Oxygen vacancies: outward shift of the neighbours, maximum shift of a host atom and defect formation energy

This table covers 7 oxygen vacancies. The columns give outward shift of the neighbours, maximum shift of a host atom and defect formation energy, calculated with r2SCAN in VASP.

| crystal | crystal structure | defect | mean outward shift of neighbours (Å) | max. shift of a host atom (Å) | defect formation energy (eV) |
|---|---|---|---|---|---|
| PdO | P4_2/mmc | O vacancy, cell of 31 atoms | -0.170 | 0.18 | 2.602 |
| K6Si2O7 | P2_1/c | O vacancy (site 2 of 4), cell of 29 atoms | -0.107 | 0.13 | 6.115 |
| SiGe3O8 | Immm | O vacancy (site 1 of 3), cell of 35 atoms | -0.052 | 0.16 | 5.162 |
| Y2TaNbO8 | C2 | O vacancy (site 1 of 4), cell of 23 atoms | -0.008 | 0.10 | 6.189 |
| LaYO3 | P3m1 | O vacancy (4-fold site), cell of 29 atoms | -0.001 | 0.08 | 7.080 |
| HfTiO4 | P2_1 | O vacancy (site 4 of 4), cell of 23 atoms | 0.019 | 0.12 | 5.588 |
| Ta2O5 | Cmmm | O vacancy (site 1 of 3), cell of 27 atoms | 0.043 | 0.21 | 1.937 |

The maximum shift of a host atom is largest for the O vacancy in Ta2O5 (0.21 Å) and smallest for the O vacancy in LaYO3 (0.08 Å). Crystals with a higher defect formation energy mostly have a smaller maximum shift of a host atom. Compare the O vacancy in K6Si2O7 and the O vacancy in HfTiO4. For the O vacancy in K6Si2O7, the defect formation energy is 6.115 eV, for the O vacancy in HfTiO4 it is 5.588 eV. So the defect formation energy of the O vacancy in K6Si2O7 is higher. But the maximum shift of a host atom of the O vacancy in K6Si2O7, 0.13 Å, is larger than that of the O vacancy in HfTiO4, 0.12 Å.

Defect energies are given for neutral defects. Atoms are exchanged with the pure elements.